Films with (001) faces: electron affinity, ionisation energy and band gap

Each row holds one of 15 films with (001) faces, together with its electron affinity, ionisation energy and band gap. The values come from PBEsol calculations run in VASP.

```
crystal          crystal structure                    film  electron affinity (eV)  ionisation energy (eV)  band gap (eV)
OsSe2(001)                    Pa-3                   8.9 Å                     4.5                   4.814          0.271
Zn3W3Se4O8(001)                  –  7 Å, Se at the surface                     4.4                   4.777          0.344
TaAgS3(001)                   Pnma                  12.3 Å                     5.3                   5.683          0.386
Si(001)                       C2/m        20.4 Å, H-capped                     4.1                   4.628          0.495
LiInO2(001)               I4_1/amd                   4.6 Å                     4.7                   5.358          0.694
BaSe(001)                rock salt                   6.6 Å                     2.2                   4.202          1.972
LuVO4(001)                  I4_1/a                   8.2 Å                     4.9                   7.412          2.547
KAgSiO3(001)                  C2/c                   5.0 Å                     1.9                   4.414          2.550
C(001)                        Ia-3         4.5 Å, H-capped                     1.1                   3.921          2.817
CaI2(001)                     Pnnm                   6.8 Å                     2.4                   5.835          3.435
ZnF2(001)                   rutile                   4.7 Å                     3.9                   7.772          3.840
RbReO4(001)                 I4_1/a                   6.5 Å                     3.1                   7.446          4.305
KCl(001)                 rock salt                   9.3 Å                     1.2                   6.228          4.992
BaCl2(001)                    Pnma                   9.4 Å                     1.6                   6.854          5.286
LiF(001)                 rock salt                   4.0 Å                     0.8                   7.693          6.893
```

At the top end of the band gap range stands LiF(001) with 6.893 eV. The bottom end is OsSe2(001) with 0.271 eV. Crystals with a larger band gap mostly have a smaller electron affinity, though not every pair follows this. For LuVO4(001) and Zn3W3Se4O8(001) the tendency is reversed: band gap 2.547 eV against 0.344 eV, electron affinity 4.9 eV against 4.4 eV, so LuVO4(001) has the larger band gap but the larger electron affinity. The 3 crystals that contain selenium have a mean band gap of 0.862 eV. For the others, the mean is 3.187 eV. LuVO4(001) and KAgSiO3(001) have nearly the same band gap (2.547 eV and 2.550 eV) but clearly different electron affinity: 4.9 eV against 1.9 eV.